**Films that contain copper, computed surface energy and mean nearest-neighbour distance**

For 17 films that contain copper, the surface energy and mean nearest-neighbour distance were calculated in UPET with PET-OMat-S. The results are tabulated here.

| crystal | crystal structure | film | surface energy (J/m²) | mean nearest-neighbour distance (Å) |
|---|---|---|---|---|
| LaCuO2(11-20) | R-3m | 7.7 Å | 0.7 | 1.9293 |
| CuInS2(110) | I-42d | 5.9 Å | 0.4 | 2.3017 |
| Al6CoNiCu2(11-20) | P3m1 | 6.1 Å | 1.5 | 2.4150 |
| CuSe2(010) | Pnnm | 15.3 Å | 0.1 | 2.4368 |
| CoCu(001) | Pmmn | 20.1 Å | 1.8 | 2.4513 |
| ZnNi2Cu(110) | Heusler | 4.0 Å | 1.6 | 2.4612 |
| NiCu5(010) | C2/m | 7.5 Å | 1.8 | 2.4788 |
| CuW(100) | P4/nmm | 6.4 Å | 2.4 | 2.4832 |
| TiCu2Mo(010) | Pmn2_1 | 9.6 Å | 1.3 | 2.5048 |
| Cu4Pd(010) | I4/m | 3.7 Å | 1.6 | 2.5104 |
| Zn2Cu3(001) | Immm | 6.7 Å | 1.6 | 2.5113 |
| TiAl4Cu(100) | P4/nmm | 4.0 Å | 1.0 | 2.5343 |
| Al3CuAg(11-20) | P3m1 | 8.4 Å | 0.8 | 2.5447 |
| CuPdSn2(010) | Pnnm | 3.5 Å | 0.7 | 2.6286 |
| ScInCu2(110) | Heusler | 9.1 Å | 1.3 | 2.7318 |
| CuAg2Sb(010) | Pmn2_1 | 10.3 Å | 0.3 | 2.7604 |
| La2InCu2(101) | P4/mbm | 7.1 Å | 0.9 | 2.7835 |

The surface energy and the mean nearest-neighbour distance show no consistent connection here. Of all entries, CuW(100) shows the highest surface energy (2.4 J/m²) and CuSe2(010) the lowest surface energy (0.1 J/m²). Averaged over the 3 crystals that contain nickel, the surface energy is 1.6 J/m². Averaged over the others, it is 1.1 J/m².